Table of density and effective hole mass for crystals that contain nitrogen

We calculated the density and effective hole mass of 9 crystals that contain nitrogen with PBE. The calculations were run in VASP. The results are in the table.

| crystal | structure | density (g/cm³) | hole mass (mₑ) |
|---|---|---|---|
| ScAl3N4 | Pm | 3.3 | 3.2 |
| ScAl2BN4 | P3m1 | 3.3 | 1.0 |
| V3Sb3N8 | Pm | 4.3 | 0.8 |
| Al3BN4 | Cmc2_1 | 3.3 | 0.7 |
| YSc8InN10 | P-1 | 4.9 | 0.4 |
| Sc3InN4 | R-3m | 5.3 | 0.4 |
| SrMgZnN2 | P2/c | 4.8 | 0.4 |
| Y2ScAlN4 | P2/m | 5.1 | 0.3 |
| Ga3InN4 | Pm | 6.2 | 0.3 |

The 3 crystals that contain indium have a mean density of 5.5 g/cm³. For the rest, the mean is 4.0 g/cm³. Crystals with a larger effective hole mass mostly have a lower density. This is a trend, not a strict rule. The trend does not hold for V3Sb3N8 and Al3BN4. V3Sb3N8 has an effective hole mass of 0.8 mₑ and Al3BN4 one of 0.7 mₑ. Still, the density of V3Sb3N8 is higher: 4.3 g/cm³ against 3.3 g/cm³.